For 6 crystals that contain aluminium, the maximum atomic spin moment and degree of spin polarisation near the Fermi level were calculated with HISS using the unnamed code and are given below.

| crystal | structure | max. spin moment of an atom (μB) | degree of spin polarisation (%) |
|---|---|---|---|
| V6AlSn | Pm-3 | 0.376 | 43 |
| TiAlCu2 | P4/mmm | 0.895 | 4 |
| MnAlCo2 | Heusler | 4.144 | 1 |
| MnAlNi2 | Heusler | 4.218 | 94 |
| TiAlAg2 | P4/mmm | 1.223 | 2 |
| MnAlCu2 | Heusler | 4.414 | 23 |

No clear relation between the maximum atomic spin moment and the degree of spin polarisation near the Fermi level is apparent in this table. Although the maximum atomic spin moment is almost equal for MnAlCo2 (4.144 μB) and MnAlNi2 (4.218 μB), the degree of spin polarisation near the Fermi level differs markedly, being 1 % and 94 % respectively. Among the crystals listed, MnAlNi2 has the highest degree of spin polarisation near the Fermi level, at 94 %, and MnAlCo2 the lowest, at 1 %.